### Computed minimum optical phonon frequency, density and maximum zone-centre phonon frequency without LO shift for crystals of space group P2/m

This memo covers 7 crystals of space group P2/m. Their minimum optical phonon frequency, density and maximum zone-centre phonon frequency without LO shift come from SevenNet-l3i5 calculations run in SevenNet and are given in the table that follows. The mean atomic mass follows from the formula, so it does not depend on the method used.

| crystal | min. optical phonon at Γ (cm⁻¹) | density (g/cm³) | mean atomic mass (u) | max. phonon at Γ, no LO shift (cm⁻¹) |
|---|---|---|---|---|
| Ni2CuAuSn4 | 38.5 | 9.15 | 106.59 | 224 |
| ZrVMo2 | 105.6 | 8.32 | 83.52 | 265 |
| ZnHgPb6Te8 | -67.1 | 7.60 | 158.12 | 238 |
| HfSiSn2O8 | 87.7 | 6.93 | 47.67 | 799 |
| SrNb2C2 | 72.9 | 5.51 | 59.49 | 588 |
| Mg4HfSnO8 | 71.9 | 5.36 | 37.32 | 678 |
| AlGaSnO5 | 66.3 | 5.24 | 36.93 | 756 |

The density spans a range from 5.24 g/cm³ for AlGaSnO5 up to 9.15 g/cm³ for Ni2CuAuSn4. In most rows, a higher mean atomic mass is paired with a higher density. Treat this as a tendency, not a rule.

When ZnHgPb6Te8 and Ni2CuAuSn4 are compared, the tendency is reversed: ZnHgPb6Te8 has the higher mean atomic mass, 158.12 u against 106.59 u, yet its density is lower, 7.60 g/cm³ against 9.15 g/cm³. Although the atoms of ZnHgPb6Te8 are heavier than those of Ni2CuAuSn4, ZnHgPb6Te8 has the lower density. Its volume per atom is 34.533 Å³, compared with 19.352 Å³ for Ni2CuAuSn4, and since density is mean atomic mass over volume per atom, this difference in volume decides the comparison. Splitting the table by whether the crystals contain oxygen gives a mean density of 5.84 g/cm³ for those 3 crystals and 7.64 g/cm³ for the rest.

In the phonon table, a negative frequency stands for an imaginary one. When such a value appears, the structure is not stable in the form given and should not be treated as a stable result.